For 13 point defects in crystals that contain nitrogen, the table gives the gap between filled and empty levels and maximum atomic spin moment as calculated with PBE in SIESTA. A relaxation with r2SCAN provides the crystal structures used here.

```
crystal,crystal structure,defect,gap between filled and empty levels (eV),max. spin moment of an atom (μB)
HfGe5N8,I-4,"Al-doped, cell of 28 atoms",0.000,0.09
NaCNO,R3m,"Na vacancy, cell of 51 atoms",0.000,0.08
Si2GeN4,P1,"N vacancy (site 8 of 16), cell of 27 atoms",0.519,0.30
Hf3N4,I-43d,"N interstitial, cell of 29 atoms",0.000,0.25
InN,zinc blende,"In vacancy, cell of 31 atoms",0.000,0.59
CaCN2,R-3m,"C vacancy, cell of 51 atoms",1.172,0.74
Si3Ge3N8,C2,"Sb-doped, cell of 28 atoms",0.000,0.22
CsCSN,Pnma,12.5% Sb,0.157,0.71
NaNO3,R-3c,"Ge-doped, cell of 30 atoms",0.023,0.23
ScAlGa2In2N6,Cm,"C-doped, cell of 36 atoms",0.000,0.44
SiGe5N8,I-4,"Ge vacancy (site 2 of 2), cell of 27 atoms",0.035,0.64
AlBN2,Pm,"C-doped, cell of 32 atoms",0.292,0.52
Sr2BrN,R-3m,"C-doped, cell of 28 atoms",0.340,0.60
```

Crystals that contain carbon, 3 in number, reach a mean gap between filled and empty levels of 0.443 eV, while the others reach 0.121 eV. In most cases, the crystal with the larger gap between filled and empty levels also has the larger maximum atomic spin moment. The tendency does not hold for the N vacancy in Si2GeN4 and the Ge vacancy in SiGe5N8. With a gap between filled and empty levels of 0.519 eV, the N vacancy in Si2GeN4 exceeds the Ge vacancy in SiGe5N8 (0.035 eV) in this respect, but its maximum atomic spin moment of 0.30 μB is smaller than that of the Ge vacancy in SiGe5N8, which is 0.64 μB.